Calculations with r2SCAN+rVV10 in the unnamed plane-wave code provided the band gaps of 11 crystals that contain mercury, which are presented in the following table. The crystal structures used in these calculations had previously been relaxed with PBEsol. It should be added that the mean atomic mass follows from the formula alone and is not an outcome of the calculations.

| crystal | band gap (eV) | mean atomic mass (u) |
|---|---|---|
| CdHg4Te4Se (R3m) | 0.00 | 150.41 |
| ZnHg3Te2Se2 (Cm) | 0.00 | 135.04 |
| Ti4HgPbC2 (P-6m2) | 0.00 | 77.91 |
| Hg3SeS2 (P-3m1) | 0.00 | 124.14 |
| Hg5Se2S3 (Cm) | 0.00 | 125.71 |
| ZnHgSeS (R3m) | 0.23 | 94.25 |
| MnHg2S3 (I-4m2) | 0.52 | 92.05 |
| Ba2CrHgS4 (P4/mmm) | 0.70 | 81.94 |
| ZnCd2HgS4 (Cm) | 0.84 | 77.38 |
| ZnHgPb2S4 (Cm) | 0.90 | 101.08 |
| Mg2ZnHgS4 (Cm) | 1.60 | 55.35 |

- Ti4HgPbC2 and ZnCd2HgS4 have nearly the same mean atomic mass (77.91 u and 77.38 u), yet their band gap values differ clearly, at 0.00 eV against 0.84 eV.
- Crystals with a higher mean atomic mass tend to have a smaller band gap, although the trend is not without exceptions.
- ZnHgPb2S4 and Ti4HgPbC2 go against this tendency. ZnHgPb2S4 has the higher mean atomic mass of the two (101.08 u against 77.91 u). Yet its band gap is larger: 0.90 eV against 0.00 eV.